Calculated minimum direct gap and mean nearest-neighbour distance of crystals that contain calcium

The values in the table below are the minimum direct gap and mean nearest-neighbour distance of 10 crystals that contain calcium, calculated with r2SCAN using the unnamed plane-wave code. The mean atomic mass follows from the formula of each crystal and is not one of the calculated results.

```
crystal	minimum direct gap (eV)	mean atomic mass (u)	mean nearest-neighbour distance (Å)
SrCaS2 (P4/mmm)	2.85	48	2.94
CaZr2PbO6 (P4/mmm)	3.38	53	2.23
NaCa2Sb3O10 (P4/mmm)	0.81	39	2.06
Ca2Ge3O8 (C2/m)	4.23	33	1.94
Ca3PbF8 (Pm-3m)	6.09	40	2.39
CaTi2PbO6 (P4mm)	3.24	44	1.98
Ca2MgTeO6 (Fm-3m)	3.82	33	2.08
Sr2CaHf3O9 (P4/mmm)	4.57	60	2.22
CaTiO3 (R-3)	4.16	27	1.96
CaPCN (R3m)	2.16	24	1.66
```

Of all the crystals in the table, SrCaS2 has the largest mean nearest-neighbour distance, at 2.94 Å, while CaPCN has the smallest, at 1.66 Å. The mean atomic mass follows the mean nearest-neighbour distance fairly well, in the sense that crystals whose mean nearest-neighbour distance is larger mostly have a higher mean atomic mass too.

An example that does not follow the pattern is SrCaS2, whose mean nearest-neighbour distance of 2.94 Å exceeds the 2.22 Å of Sr2CaHf3O9, while the mean atomic mass of SrCaS2 (48 u) is lower than that of Sr2CaHf3O9 (60 u). CaTi2PbO6 and CaTiO3 have nearly the same mean nearest-neighbour distance, 1.98 Å and 1.96 Å, yet their mean atomic masses differ clearly, at 44 u and 27 u.